# Computed cohesive energies for a set of crystals of two elements

Calculated values of the cohesive energies are presented for 10 crystals of two elements. The calculations were carried out with the unnamed plane-wave code at the PBE+D3(BJ) level. The mean atomic mass listed in the table is obtained from the composition alone and not from the calculations.

```
crystal  structure  mean atomic mass (u)  cohesive energy (eV/atom)
Ge3Si       I4/mmm                    61                       3.86
CoSb     NiAs type                    90                       4.52
SnSb         Fm-3m                   120                       3.36
ZnS         P6_3mc                    49                       3.21
YGa2     AlB2 type                    76                       4.17
TiS2         P-3m1                    37                       5.48
CdS          Fm-3m                    72                       2.81
BiTe         Fm-3m                   168                       3.00
SnCl        P6_3mc                    77                       3.13
ZrRu     CsCl type                    96                       7.72
```

The highest cohesive energy in the table belongs to ZrRu (7.72 eV/atom), and the lowest to CdS (2.81 eV/atom). The cohesive energy and the mean atomic mass do not appear to be related in any systematic way here.